## Crystals that contain hafnium: effective electron mass and minimum direct gap

Set: 12 crystals that contain hafnium. Quantities: effective electron mass and minimum direct gap. Source: optB88-vdW calculations in SIESTA. Geometry relaxation was done separately, using PBEsol. The column of mean atomic mass needs no calculation. The formula fixes it.

```
crystal,structure,mean atomic mass (u),electron mass (mₑ),minimum direct gap (eV)
ZrHf2Si3N8,P1,46.0,1.084,2.66
Ba2HfTiO6,Pmm2,59.7,1.610,2.68
YScHf2O7,C2,54.8,0.516,4.68
Zr2HfTiO8,I-42m,44.7,2.977,3.58
HfSiSn2O8,P2/m,47.7,0.290,1.99
HfTi2SiO8,P2/m,35.9,1.091,1.68
LaScHf2O7,C2,59.3,0.530,4.41
Zr2HfSnO8,I-42m,50.6,0.809,3.81
HfGe3O8,P2,43.7,0.331,2.56
BaSr2Hf3O9,P4/mmm,66.1,0.462,3.95
ZrHf3O8,P1,62.9,1.391,3.89
HfZnO3,R3c,58.4,0.404,3.82
```

Top of the range in minimum direct gap: YScHf2O7, 4.68 eV. Bottom: HfTi2SiO8, 1.68 eV. In most cases, where the mean atomic mass is higher, the minimum direct gap is larger. The trend fails for Ba2HfTiO6 against YScHf2O7. Mean atomic mass: 59.7 u and 54.8 u. Minimum direct gap: 2.68 eV and 4.68 eV. The minimum direct gap of Ba2HfTiO6 is smaller despite the higher mean atomic mass. Likewise, HfSiSn2O8 does not follow the tendency when set against Zr2HfTiO8. Its mean atomic mass is 47.7 u, while Zr2HfTiO8 has 44.7 u. So HfSiSn2O8 has the higher mean atomic mass. Its minimum direct gap of 1.99 eV is still smaller than the 3.58 eV of Zr2HfTiO8. Mean atomic mass: 59.7 u for Ba2HfTiO6, 59.3 u for LaScHf2O7. Minimum direct gap: 2.68 eV and 4.41 eV. Close in the first, clearly apart in the second.